### The mean nearest-neighbour distance and formation energy of crystals of three elements

For 7 crystals of three elements we have calculated the mean nearest-neighbour distance and formation energy with rSCAN, using VASP 6.6.1, and the results are collected in the following table. The column for the mean atomic mass requires no calculation, as it is given by the formula of each crystal.

```
crystal,structure,mean atomic mass (u),mean nearest-neighbour distance (Å),formation energy (eV/atom)
MgCd4Se5,I-4m2,87,2.6308,-0.8891
KNbO3,cubic perovskite,36,2.1795,-2.6941
TaMo2B6,R-3m,49,1.9478,-0.4349
CrMo7N8,P3m1,52,2.1144,-0.5498
Ti3InC,Pm-3m,54,2.2898,-0.6660
Ru4Si3C,R3,63,2.1997,-0.2050
Pb2SeS,P4/mmm,131,3.0297,-0.6764
```

The table suggests that the mean nearest-neighbour distance generally follows the mean atomic mass: crystals whose mean atomic mass is higher mostly have a mean nearest-neighbour distance that is larger too. The tendency does not hold for TaMo2B6 and KNbO3. With a higher mean atomic mass (49 u against 36 u), TaMo2B6 still has a smaller mean nearest-neighbour distance (1.9478 Å against 2.1795 Å). Of the crystals in the table, Pb2SeS has the largest mean nearest-neighbour distance, 3.0297 Å, and TaMo2B6 the smallest, 1.9478 Å.